This entry collects maximum zone-centre phonon frequency without LO shift and lattice parameter a of 6 crystals of the Cu3Au type, each obtained with PBE in VASP 6.6.1.

\begin{tabular}{lrr}
\hline
crystal & max. phonon at Γ, no LO shift (cm⁻¹) & a (Å) \\
\hline
TaIr3 & 170.5 & 3.9241 \\
TaRh3 & 218.6 & 3.8919 \\
HfIr3 & 170.0 & 3.9638 \\
NbRu3 & 197.4 & 3.8925 \\
TaCo3 & 255.4 & 3.6340 \\
Hf3Ag & 153.2 & 4.3665 \\
\hline
\end{tabular}

There is no exception: the crystals fall in reverse order by lattice parameter a compared with maximum zone-centre phonon frequency without LO shift. For the 3 crystals that contain tantalum, the mean maximum zone-centre phonon frequency without LO shift comes to 214.8 cm⁻¹, while the other crystals give 173.5 cm⁻¹.